For 6 films with (0001) faces that contain tungsten, the surface energy and mean nearest-neighbour distance are given in the following table. The values were obtained from calculations with PET-MAD-S 1.6 in UPET.

```
crystal        crystal structure    film  surface energy (J/m²)  mean nearest-neighbour distance (Å)
WPb2(0001)                P6_222   5.1 Å                    0.4                                2.769
TiW2(0001)             CdI2 type  13.7 Å                    4.0                                2.642
WSi2(0001)                P6_222   4.4 Å                    2.1                                2.512
AlCoW(0001)               P3_112   8.5 Å                    2.0                                2.500
Nb2WMo2(0001)               R-3m   4.6 Å                    3.2                                2.499
W2Mo5(0001)                 R-3m  19.0 Å                    3.3                                2.659
```

From these values, no clear connection between mean nearest-neighbour distance and surface energy can be drawn. For WPb2(0001), the mean nearest-neighbour distance is largest in the table, at 2.769 Å. For Nb2WMo2(0001), it is smallest, at 2.499 Å.